This table covers 10 crystals that contain zirconium. For each crystal it gives shear modulus, transverse speed of sound and mean nearest-neighbour distance, as calculated with SevenNet-0+D3(BJ) in SevenNet.

| crystal | structure | shear modulus (GPa) | transverse speed of sound (km/s) | mean nearest-neighbour distance (Å) |
|---|---|---|---|---|
| ZrAl2PbO6 | P4/mmm | 104 | 3.80 | 1.99 |
| Mg2ZrSiO6 | R3 | 84 | 4.38 | 1.89 |
| La3YZr4O14 | R-3m | 77 | 3.64 | 2.16 |
| Ba3Zr2HfO9 | P4/mmm | 94 | 3.73 | 2.27 |
| Sr4ZrTi3O12 | Im-3m | 99 | 4.40 | 2.13 |
| ZrHfGe2O8 | C222 | 50 | 2.91 | 1.94 |
| BaSrZr2O6 | Fm-3m | 90 | 4.01 | 2.28 |
| MgZrTiO5 | Cmc2_1 | 57 | 3.76 | 1.96 |
| SrZr2PbO6 | Cmmm | 80 | 3.46 | 2.22 |
| MgZr2O5 | Cmcm | 54 | 3.52 | 2.04 |

In most pairs of crystals, the one with the higher shear modulus also has the higher transverse speed of sound. The tendency fails for ZrAl2PbO6 and Mg2ZrSiO6. The shear modulus is 104 GPa for ZrAl2PbO6 and 84 GPa for Mg2ZrSiO6. The transverse speed of sound is 3.80 km/s for ZrAl2PbO6 and 4.38 km/s for Mg2ZrSiO6, so that of ZrAl2PbO6 is lower.